### Films with (001) faces: maximum atomic spin moment and work function from calculations

For 13 films with (001) faces we calculated the maximum atomic spin moment and work function with PBE in GPAW, and the table collects the results. One thing to keep in mind is that the structures were relaxed with PBEsol before these calculations were done.

| crystal | crystal structure | film | max. spin moment of an atom (μB) | work function (eV) |
|---|---|---|---|---|
| Co(001) | fcc | 5.2 Å | 1.84 | 3.74 |
| Fe3NiPt(001) | – | 13 Å, Pt at the surface | 2.73 | 5.03 |
| Co2PtIr(001) | – | 9 Å, Pt at the surface | 1.85 | 5.14 |
| TiWMoSi6(001) | – | 10 Å, Ti at the surface | 0.10 | 4.34 |
| Co2PtSi(001) | – | 9 Å, Si at the surface | 1.20 | 4.83 |
| MnAu2(001) | I4/mmm | 12.9 Å | 3.85 | 4.62 |
| HfTa2V2Si4(001) | – | 13 Å, V at the surface | 0.74 | 4.97 |
| Fe(001) | bcc | 11.2 Å | 2.83 | 3.96 |
| MnSi(001) | P2_13 | 8.9 Å | 2.66 | 4.27 |
| CoCu(001) | Pmmn | 5.0 Å | 1.55 | 3.84 |
| Mn3Te2Se4(001) | – | 9 Å, Te at the surface | 3.50 | 4.41 |
| MnS2(001) | Pa-3 | 10.9 Å | 2.75 | 4.88 |
| CoIr(001) | – | 9 Å, Ir at the surface | 1.50 | 5.13 |

The maximum atomic spin moment is largest for MnAu2(001) (3.85 μB) and smallest for TiWMoSi6(001) (0.10 μB). If you look for a relation between the maximum atomic spin moment and the work function here, you won't find a clear one.